Crystals that contain titanium: minimum optical phonon frequency, density and mean nearest-neighbour distance

Using SevenNet-l3i5+D3(BJ) in SevenNet, we calculated the minimum optical phonon frequency, density and mean nearest-neighbour distance of 14 crystals that contain titanium, and the results are listed below. For mean atomic mass, the formula is all that is needed, so this column is not a calculated property.

<table>
<tr><th>crystal</th><th>structure</th><th>min. optical phonon at Γ (cm⁻¹)</th><th>density (g/cm³)</th><th>mean nearest-neighbour distance (Å)</th><th>mean atomic mass (u)</th></tr>
<tr><td>Zr2TiPb3O9</td><td>Amm2</td><td>-156</td><td>7.8</td><td>2.0758</td><td>66.4</td></tr>
<tr><td>Ca2TiSnO6</td><td>P4/mmm</td><td>-156</td><td>4.6</td><td>2.1040</td><td>34.3</td></tr>
<tr><td>Sr3HfTiO7</td><td>I4mm</td><td>-152</td><td>6.0</td><td>2.1348</td><td>50.1</td></tr>
<tr><td>SrCaTiSnO6</td><td>P4mm</td><td>-125</td><td>5.1</td><td>2.0959</td><td>39.0</td></tr>
<tr><td>BaCaTi2O6</td><td>R3m</td><td>-121</td><td>4.9</td><td>2.0305</td><td>36.9</td></tr>
<tr><td>SrTiSnPbO6</td><td>P4mm</td><td>-107</td><td>7.1</td><td>2.1109</td><td>55.7</td></tr>
<tr><td>BaSrTi2O6</td><td>Amm2</td><td>-47</td><td>5.5</td><td>2.0735</td><td>41.7</td></tr>
<tr><td>BaTi2SnO6</td><td>Amm2</td><td>24</td><td>5.7</td><td>1.9988</td><td>44.8</td></tr>
<tr><td>HfTiI8</td><td>P2</td><td>26</td><td>5.5</td><td>2.7100</td><td>124.2</td></tr>
<tr><td>Mg2HfTiO6</td><td>Pmm2</td><td>39</td><td>4.7</td><td>1.9274</td><td>37.1</td></tr>
<tr><td>Sc2TiGeO7</td><td>Cmc2_1</td><td>40</td><td>4.5</td><td>1.9034</td><td>29.3</td></tr>
<tr><td>ZrTiNb2O8</td><td>P-42m</td><td>77</td><td>5.8</td><td>1.9812</td><td>37.7</td></tr>
<tr><td>PbTiO3</td><td>P4mm</td><td>86</td><td>7.8</td><td>2.0084</td><td>60.6</td></tr>
<tr><td>CaTiO3</td><td>P4mm</td><td>125</td><td>3.8</td><td>1.9907</td><td>27.2</td></tr>
</table>

Crystals with a higher minimum optical phonon frequency tend to have a smaller mean nearest-neighbour distance, though there are exceptions. Counterexample: HfTiI8, minimum optical phonon frequency 26 cm⁻¹, mean nearest-neighbour distance 2.7100 Å, against Zr2TiPb3O9, minimum optical phonon frequency -156 cm⁻¹, mean nearest-neighbour distance 2.0758 Å. The minimum optical phonon frequency is higher for HfTiI8, the mean nearest-neighbour distance larger. Of the crystals listed, 4 contain strontium. Their mean minimum optical phonon frequency is -108 cm⁻¹, while the others have a mean of -2 cm⁻¹.

Any negative entry among the phonon frequencies below marks an imaginary frequency, which tells us this form of the structure is not stable.